Crystals that contain tantalum and their maximum zone-centre phonon frequency without LO shift, Poisson's ratio and longitudinal speed of sound

Here we collect 8 crystals that contain tantalum. For each one the table gives the maximum zone-centre phonon frequency without LO shift, Poisson's ratio and longitudinal speed of sound, calculated with MACE-MPA-0 using MACE 0.3.16.

```
crystal     structure  max. phonon at Γ, no LO shift (cm⁻¹)  Poisson's ratio  longitudinal speed of sound (km/s)
Ta2S5            C2/m                                 438.9            0.306                               3.537
LiTaNbAgO6         R3                                 864.9            0.290                               5.014
TaSbO4           Cmmm                                 672.9            0.345                               5.539
TiTa5N3            Cm                                 572.2            0.337                               5.625
TiTa2NbSi8       Pmm2                                 412.0            0.251                               6.585
Ta5Nb5Si6         I-4                                 479.1            0.280                               6.614
TaMo7N8          P3m1                                 634.5            0.307                               7.728
Ti2TaSi6         C222                                 397.4            0.225                               8.001
```

Crystals with a higher maximum zone-centre phonon frequency without LO shift tend to have a higher Poisson's ratio as well, though not in every case. Not every pair follows this. For LiTaNbAgO6 the maximum zone-centre phonon frequency without LO shift is 864.9 cm⁻¹ and the Poisson's ratio is 0.290. For TiTa5N3 they are 572.2 cm⁻¹ and 0.337. So the higher maximum zone-centre phonon frequency without LO shift here comes with the lower Poisson's ratio. The highest maximum zone-centre phonon frequency without LO shift in the table belongs to LiTaNbAgO6 (864.9 cm⁻¹). The lowest maximum zone-centre phonon frequency without LO shift belongs to Ti2TaSi6 (397.4 cm⁻¹). Averaged over the 3 crystals that contain silicon, the maximum zone-centre phonon frequency without LO shift is 429.5 cm⁻¹, compared with 636.7 cm⁻¹ for the rest.